Set: 6 crystals of space group Pm that contain chlorine. Quantities: mean nearest-neighbour distance and density. Source: PET-MAD-S 1.6 calculations in UPET 0.3.1.

| crystal | mean nearest-neighbour distance (Å) | density (g/cm³) |
|---|---|---|
| Ca4Cl5F3 | 2.5097 | 2.79 |
| Ca4ClF7 | 2.2951 | 2.97 |
| La2Br3Cl3 | 3.0065 | 4.45 |
| Y2Br3Cl3 | 2.7857 | 3.77 |
| Na8Tl2Br2Cl7F | 2.7637 | 3.56 |
| Sc2Br3Cl3 | 2.5807 | 2.94 |

In most cases, where the mean nearest-neighbour distance is larger, the density is higher. Not all pairs follow the trend. Ca4Cl5F3 has a larger mean nearest-neighbour distance than Ca4ClF7 (2.5097 Å vs. 2.2951 Å). Its density is lower, though: 2.79 g/cm³ vs. 2.97 g/cm³.